For 6 crystals that contain scandium, the volume per atom, band gap and minimum optical phonon frequency below were calculated with optB86b-vdW in VASP 6.6.1. The mean atomic mass follows directly from the formula and is not a calculated value.

```
crystal   structure  mean atomic mass (u)  volume per atom (Å³)  band gap (eV)  min. optical phonon at Γ (cm⁻¹)
ScB2         P6/mmm                    22                  10.0           0.00                            419.9
Sc2AlN3      I4/mmm                    26                  10.5           0.26                            116.7
Sc2AlN3       P-3m1                    26                  10.4           0.38                            184.8
Sc2InN3       P-3m1                    41                  11.8           1.03                            120.5
MgScSe2I      I-4m2                    71                  29.4           1.74                             35.3
ScInN2         R-3m                    47                  12.1           1.87                            134.0
```

Of these, ScInN2 has the largest band gap (1.87 eV) and ScB2 the smallest band gap (0.00 eV). As a tendency, the band gap is larger where the mean atomic mass is higher. Compare MgScSe2I and ScInN2: MgScSe2I has the higher mean atomic mass (71 u, 47 u), but the smaller band gap (1.74 eV, 1.87 eV).